Calculations with PET-OMat-S in UPET 0.3.1 gave the formation energy, transverse speed of sound and maximum zone-centre phonon frequency without LO shift for 7 crystals of space group P3m1, which are tabulated below.

```
crystal,formation energy (eV/atom),transverse speed of sound (km/s),"max. phonon at Γ, no LO shift (cm⁻¹)"
Ti2Al9Ni2Cu2,-0.285,3.6,381
ZrHfNbN3,-1.537,3.5,520
TaNbMo2C2,-0.369,3.3,633
W4Mo3N7,-0.298,3.2,525
CoNi3SiGe,-0.340,2.6,364
Zn2Hg2SeS3,-0.429,1.9,312
Y2MgAu2Sn,-0.696,1.6,252
```

Across the table, the maximum zone-centre phonon frequency without LO shift and the transverse speed of sound mostly increased together. The comparison of TaNbMo2C2 with Ti2Al9Ni2Cu2 ran counter to this: a maximum zone-centre phonon frequency without LO shift of 633 cm⁻¹ against 381 cm⁻¹ came with a transverse speed of sound of 3.3 km/s against 3.6 km/s, so the transverse speed of sound of TaNbMo2C2 was lower. The calculations placed Ti2Al9Ni2Cu2 at the top of the range in transverse speed of sound, with 3.6 km/s, and Y2MgAu2Sn at the bottom, with 1.6 km/s.